Each row of the table is one of 6 arsenic-doped crystals that contain phosphorus, and the columns give its substitution energy and gap between filled and empty levels. The numbers were calculated in VASP with PBE.

| crystal | crystal structure | defect | substitution energy (eV) | gap between filled and empty levels (eV) |
|---|---|---|---|---|
| BP | I-4m2 | As-doped, +1.6% biaxial strain in the (001) plane, cell of 32 atoms | 0.8 | 1.0 |
| GaP | I-4m2 | As-doped, +2.4% biaxial strain in the (001) plane, cell of 32 atoms | 0.1 | 1.1 |
| AlIn2P3 | P3m1 | As-doped, cell of 24 atoms | 0.1 | 0.9 |
| MgCdPI | P3m1 | As-doped, −1% biaxial strain in the (0001) plane, cell of 36 atoms | 0.1 | 0.4 |
| InP | zinc blende | As-doped, cell of 32 atoms | 0.0 | 0.4 |
| Al3In3Sb4P2 | P3m1 | As-doped, cell of 36 atoms | -0.1 | 0.0 |

Of the crystals listed, As-doped BP has the highest substitution energy (0.8 eV) and As-doped Al3In3Sb4P2 the lowest (-0.1 eV). Across the table, a larger gap between filled and empty levels tends to go with a higher substitution energy.

Compare As-doped GaP with As-doped BP. Although As-doped GaP has the larger gap between filled and empty levels (1.1 eV, against 1.0 eV), its substitution energy of 0.1 eV is lower than the 0.8 eV of As-doped BP. Averaging the substitution energy over the 3 crystals that contain indium gives 0.0 eV. The same average over the other crystals gives 0.3 eV.

All defects are neutral, and their energies refer to atoms exchanged with the pure elements.